Here you find 6 point defects in crystals that contain oxygen with their maximum shift of a host atom and maximum atomic spin moment, all calculated with HSE06 using the unnamed plane-wave code.

```json
[
  {"crystal": "CdSnO3", "crystal structure": "R3c", "defect": "F interstitial, cell of 41 atoms", "max. shift of a host atom (Å)": 0.8, "max. spin moment of an atom (μB)": 0.7},
  {"crystal": "SrRuTeO6", "crystal structure": "P312", "defect": "O vacancy, cell of 26 atoms", "max. shift of a host atom (Å)": 0.2, "max. spin moment of an atom (μB)": 1.3},
  {"crystal": "Lu2Si2O7", "crystal structure": "P4_12_12", "defect": "Si vacancy, cell of 43 atoms", "max. shift of a host atom (Å)": 1.4, "max. spin moment of an atom (μB)": 0.8},
  {"crystal": "BaSc2Se4O12", "crystal structure": "P-1", "defect": "Sc interstitial, cell of 39 atoms", "max. shift of a host atom (Å)": 1.1, "max. spin moment of an atom (μB)": 0.2},
  {"crystal": "CaRu2O6", "crystal structure": "P-31m", "defect": "Ca-on-Ru antisite, cell of 27 atoms", "max. shift of a host atom (Å)": 0.3, "max. spin moment of an atom (μB)": 1.8},
  {"crystal": "Sr3GeO5", "crystal structure": "P-43m", "defect": "Sr vacancy, cell of 35 atoms", "max. shift of a host atom (Å)": 0.4, "max. spin moment of an atom (μB)": 0.9}
]
```

No crystal in the table has a maximum atomic spin moment above that of the Ca-on-Ru antisite in CaRu2O6 (1.8 μB) or below that of the Sc interstitial in BaSc2Se4O12 (0.2 μB). A larger maximum shift of a host atom tends to come with a smaller maximum atomic spin moment here, although the pattern is not strict. Not every pair fits. The maximum atomic spin moment of the Si vacancy in Lu2Si2O7 is larger than that of the F interstitial in CdSnO3 (0.8 μB against 0.7 μB), although the maximum shift of a host atom of the Si vacancy in Lu2Si2O7 is larger (1.4 Å against 0.8 Å).